# Crystals of space group Cm that contain iodine compared by formation energies

Quantum ESPRESSO calculations at the PBE level gave the formation energies of 6 crystals of space group Cm that contain iodine shown in the table. Values of the mean atomic mass follow from the composition and were not obtained from the calculations.

```
crystal     formation energy (eV/atom)  mean atomic mass (u)
Ba3SrI4O2                        −2.27                 103.9
BaSr3I4O2                        −2.25                  94.0
Cu3I2Br                          −0.25                  87.4
CuAg2TeS3I                       −0.09                  78.7
Ni2PI                            −0.20                  68.8
Mn2PI                            −0.24                  66.9
```

Crystals with a higher mean atomic mass mostly have a lower formation energy. This does not hold for CuAg2TeS3I and Mn2PI: CuAg2TeS3I has the higher mean atomic mass of the two, 78.7 u compared with 66.9 u, while its formation energy of −0.09 eV/atom is higher than the −0.24 eV/atom of Mn2PI. The formation energy is highest for CuAg2TeS3I (−0.09 eV/atom) and lowest for Ba3SrI4O2 (−2.27 eV/atom).